**Calculated values of bulk modulus, elastic constant C11 and density for crystals that contain tungsten**

Calculations with PET-MAD-S 1.6 in UPET were carried out for 9 crystals that contain tungsten. The resulting bulk modulus, elastic constant C11 and density are summarized in the table. It should be kept in mind that the mean atomic mass follows from the formula and is not a calculated result.

```
crystal	structure	bulk modulus (GPa)	C11 (GPa)	density (g/cm³)	mean atomic mass (u)
RuWC2	P3m1	259.8	296.3	10.452	77.23
GaW4Se8	F-43m	94.8	149.0	8.913	110.53
V3W5	Im-3m	213.6	339.5	14.845	134.00
TaAl2WN4	P3m1	240.3	398.9	8.639	59.35
TaWGe	P3m1	178.5	244.1	14.268	145.81
ZrHfW2C2	P3m1	221.5	397.9	13.029	110.24
ZrWN2	P-6	282.3	450.4	10.687	75.77
TiAl2W	P4/mmm	147.1	293.2	7.614	71.42
TiAl6W	P4/mmm	121.7	203.6	5.406	49.20
```

Values of the elastic constant C11 range from 149.0 GPa for GaW4Se8 to 450.4 GPa for ZrWN2. A broad positive relation between elastic constant C11 and bulk modulus is seen: the crystals with a higher elastic constant C11 mostly show a higher bulk modulus. The tendency does not hold for ZrHfW2C2 and RuWC2. With an elastic constant C11 of 397.9 GPa, ZrHfW2C2 exceeds RuWC2 (296.3 GPa), but its bulk modulus, 221.5 GPa, is lower than that of RuWC2, 259.8 GPa.